### Calculated Young's modulus, bulk modulus and volume per atom of crystals that contain tin

This table contains 11 crystals that contain tin together with their Young's modulus, bulk modulus and volume per atom, each calculated with PET-OMat-S as implemented in UPET.

```
crystal       structure  Young's modulus (GPa)  bulk modulus (GPa)  volume per atom (Å³)
CdSnPbCl6          P312                  26.66                  33                  29.6
CdSn2Te2Se       P2_1/m                  34.43                  35                  29.9
Mg6SiSn2           Immm                  73.73                  45                  24.6
CdGeSn4Se3S3       P2/m                  60.09                  52                  25.0
Si2Ge3Sn         Cmc2_1                 105.33                  62                  24.2
Si4GeSn            Pmma                 112.20                  70                  23.2
Si4Sn              C2/m                 110.93                  73                  23.0
Fe2CoSn3           Cmmm                  89.71                  85                  17.8
NiAg2Sn          P4/nmm                  50.37                  90                  17.1
Ni3PdSi2Sn2          Pm                 105.54                 118                  15.6
CoCuPdSn           Pmm2                  97.59                 125                  14.7
```

- A larger volume per atom is mostly accompanied by a lower bulk modulus in this table.
- Compared with CdSnPbCl6, CdSn2Te2Se has a larger volume per atom (29.9 Å³ against 29.6 Å³) and nevertheless a higher bulk modulus (35 GPa against 33 GPa).
- For the 3 crystals that contain cadmium, the mean bulk modulus is 40 GPa. For the remaining crystals it is 84 GPa.